We calculated the density, formation energy and lattice parameter a of 9 crystals of space group Pmmm that contain silicon. The method was LDA, and the program was SIESTA. The results are in the table.

| crystal | density (g/cm³) | formation energy (eV/atom) | a (Å) |
|---|---|---|---|
| Co3PdSi8 | 5.40 | −0.524 | 3.77 |
| ZrTi2PdSi4 | 5.76 | −0.566 | 3.77 |
| Ti3VSi4 | 4.72 | −0.566 | 3.47 |
| Pd3Pt3Si2 | 14.33 | −0.473 | 3.82 |
| Ti3NbSi4 | 5.09 | −0.580 | 3.53 |
| Ti3TaSi4 | 6.39 | −0.551 | 3.53 |
| Co3PtSi8 | 6.31 | −0.571 | 3.78 |
| Co3NiSi8 | 5.14 | −0.592 | 3.74 |
| Ag3Pt3Si2 | 13.54 | −0.132 | 3.87 |

We saw a tendency in the table. Where the density was higher, the lattice parameter a was mostly larger too. The tendency failed for Ti3TaSi4 and Co3PdSi8. Ti3TaSi4 had a higher density (6.39 g/cm³ against 5.40 g/cm³). But its lattice parameter a of 3.53 Å was smaller than the 3.77 Å of Co3PdSi8. The lattice parameter a ranged from 3.47 Å for Ti3VSi4 to 3.87 Å for Ag3Pt3Si2.